# Results for crystals that contain sulfur: maximum zone-centre phonon frequency without LO shift, minimum optical phonon frequency, density and mean nearest-neighbour distance

For 15 crystals that contain sulfur, the table gives the maximum zone-centre phonon frequency without LO shift, minimum optical phonon frequency, density and mean nearest-neighbour distance as we calculate them with PET-MAD-S 1.6+D3(BJ), using UPET 0.3.1.

```
crystal     structure  max. phonon at Γ, no LO shift (cm⁻¹)  min. optical phonon at Γ (cm⁻¹)  density (g/cm³)  mean nearest-neighbour distance (Å)
Bi3Te2S         P-3m1                                221.10                             15.7            7.853                               2.9810
ScAg2BiS4        P2/m                                288.33                             35.4            6.043                               2.6792
ScAg2AsS4        P2/m                                297.49                           −102.4            5.077                               2.6254
HfSn3SeS7        P3m1                                370.13                             14.7            4.986                               2.5732
Cd2SeS          P-4m2                                255.67                             44.5            5.240                               2.5660
Hf2TiSnS8          Cm                                356.21                             43.9            4.958                               2.4985
W2SnSe2S4          Cm                                411.93                             66.8            6.908                               2.4611
ZnHg3SeS3          Pm                                297.33                             20.5            7.053                               2.4527
WMoTeS3            Cm                                409.97                            108.9            7.085                               2.4503
NbIr2BiS8      Pmn2_1                                395.13                             20.4            6.366                               2.4082
MgZn4Se2S3        R3m                                378.39                             38.2            4.248                               2.3564
GaCd2CuS4       I-42m                                334.32                             58.7            4.704                               2.3531
GaCuTeS           R3m                                386.91                             53.1            5.422                               2.3401
GaInS3         Cmc2_1                                385.05                             43.4            4.211                               2.3295
P2S3              P-1                                475.74                             16.8            2.299                               2.1199
```

The mean nearest-neighbour distance tends to fall as the maximum zone-centre phonon frequency without LO shift rises: where the maximum zone-centre phonon frequency without LO shift is higher, the mean nearest-neighbour distance is mostly smaller. W2SnSe2S4 and GaCd2CuS4 go against this tendency: W2SnSe2S4 has the higher maximum zone-centre phonon frequency without LO shift (411.93 cm⁻¹ against 334.32 cm⁻¹), yet its mean nearest-neighbour distance is larger, 2.4611 Å against 2.3531 Å. Bi3Te2S has the largest mean nearest-neighbour distance in the table, 2.9810 Å, and P2S3 has the smallest mean nearest-neighbour distance, 2.1199 Å.

The table reports each imaginary frequency with a minus sign, so any negative entry signals that the structure is unstable in this form. Calculations of this kind do not show whether all of these crystals can be made, and some exist only on paper.